This table collects calculated mean nearest-neighbour distance and surface energy for 15 films with (11-20) faces, obtained with MACE-MPA-0 in MACE.

<table>
<tr><th>crystal</th><th>crystal structure</th><th>film</th><th>mean nearest-neighbour distance (Å)</th><th>surface energy (J/m²)</th></tr>
<tr><td>MoC(11-20)</td><td>WC type</td><td>4.4 Å</td><td>2.094</td><td>3.1</td></tr>
<tr><td>TiVC2(11-20)</td><td>R-3m</td><td>6.0 Å</td><td>2.004</td><td>2.9</td></tr>
<tr><td>HfVN2(11-20)</td><td>P-6m2</td><td>7.3 Å</td><td>2.031</td><td>1.9</td></tr>
<tr><td>Ti2NiPtGe2(11-20)</td><td>R3m</td><td>6.1 Å</td><td>2.429</td><td>1.6</td></tr>
<tr><td>AlGaO3(11-20)</td><td>R3m</td><td>10.8 Å</td><td>1.863</td><td>1.2</td></tr>
<tr><td>LiNbS2(11-20)</td><td>P6_3/mmc</td><td>6.7 Å</td><td>2.433</td><td>1.2</td></tr>
<tr><td>ZnSiN2(11-20)</td><td>R3m</td><td>9.2 Å</td><td>1.771</td><td>0.9</td></tr>
<tr><td>GaCuPtAs(11-20)</td><td>P3m1</td><td>5.7 Å</td><td>2.482</td><td>0.8</td></tr>
<tr><td>Al2PN(11-20)</td><td>R3m</td><td>6.9 Å</td><td>1.976</td><td>0.6</td></tr>
<tr><td>MgCdSe2(11-20)</td><td>R-3m</td><td>5.9 Å</td><td>2.730</td><td>0.5</td></tr>
<tr><td>InBPN(11-20)</td><td>P3m1</td><td>8.4 Å</td><td>1.765</td><td>0.5</td></tr>
<tr><td>Mg4CdS5(11-20)</td><td>R3m</td><td>8.1 Å</td><td>2.414</td><td>0.5</td></tr>
<tr><td>MnZn4Se5(11-20)</td><td>R3m</td><td>4.1 Å</td><td>2.422</td><td>0.3</td></tr>
<tr><td>Cd3Te2Se(11-20)</td><td>P3m1</td><td>4.6 Å</td><td>2.706</td><td>0.2</td></tr>
<tr><td>AlGaHgO4(11-20)</td><td>R3m</td><td>4.7 Å</td><td>1.859</td><td>0.1</td></tr>
</table>

Among these crystals, the mean nearest-neighbour distance is largest for MgCdSe2(11-20) (2.730 Å) and smallest for InBPN(11-20) (1.765 Å). Comparing the mean nearest-neighbour distance with the surface energy across the table reveals no clear pattern. Although Ti2NiPtGe2(11-20) and MnZn4Se5(11-20) are close in mean nearest-neighbour distance (2.429 Å against 2.422 Å), their surface energies are clearly apart: 1.6 J/m² for Ti2NiPtGe2(11-20) and 0.3 J/m² for MnZn4Se5(11-20).